For 10 crystals of space group Cm that contain selenium, the formation energies were calculated with PET-MAD-S 1.6 in UPET, and the results are collected in the table. Unlike the other columns, the mean atomic mass is not calculated but taken from the formula of each crystal.

| crystal | mean atomic mass (u) | formation energy (eV/atom) |
|---|---|---|
| Cd3TeSe2 | 103.80 | -0.6875 |
| LuScTa2Se8 | 101.13 | -1.0834 |
| Sn2Sb2Se5 | 97.31 | -0.3058 |
| Ge4Te3Se | 94.04 | -0.0628 |
| Zn3Cd4HgSe8 | 92.38 | -0.7299 |
| MgCdSn3Se5 | 88.77 | -0.6472 |
| Ge2Sb2Se5 | 87.07 | -0.1824 |
| Zn2CdSe3 | 80.01 | -0.8201 |
| Cs2Rb2Se3S3 | 76.98 | -1.0004 |
| Ga4Te2SeS3 | 70.92 | -0.7031 |

The highest formation energy in the table belongs to Ge4Te3Se (-0.0628 eV/atom), the lowest to LuScTa2Se8 (-1.0834 eV/atom). There is no obvious connection here between the formation energy and the mean atomic mass.